### Table of lattice parameter a, band gap and density for crystals of space group I-42m that contain oxygen

For 8 crystals of space group I-42m that contain oxygen I calculated the lattice parameter a, band gap and density with PBEsol, using CP2K. The results are in the table below.

| crystal | a (Å) | band gap (eV) | density (g/cm³) |
|---|---|---|---|
| K3NbO8 | 6.82 | 2.7 | 3.1 |
| Rb3NbO8 | 7.11 | 2.8 | 3.9 |
| Zr3TiO8 | 5.03 | 3.4 | 5.7 |
| BaSrZr2O6 | 5.86 | 3.4 | 5.8 |
| BaNbAl2O6 | 5.31 | 0.0 | 5.9 |
| HfTi3O8 | 4.84 | 2.5 | 6.2 |
| Zr3HfO8 | 5.07 | 4.1 | 7.2 |
| ZrHf2TiO8 | 4.99 | 3.4 | 8.1 |

Where the density is higher, the lattice parameter a is usually smaller. BaNbAl2O6 does not fit the trend. Compared with Zr3TiO8, its density is higher (5.9 g/cm³ against 5.7 g/cm³), while its lattice parameter a is larger (5.31 Å against 5.03 Å).

Averaged over the 3 crystals that contain niobium, the lattice parameter a is 6.41 Å, against 5.16 Å for the rest. Lattice parameter a ranges from 4.84 Å for HfTi3O8 up to 7.11 Å for Rb3NbO8.

Band gaps calculated with PBEsol are usually smaller than measured ones.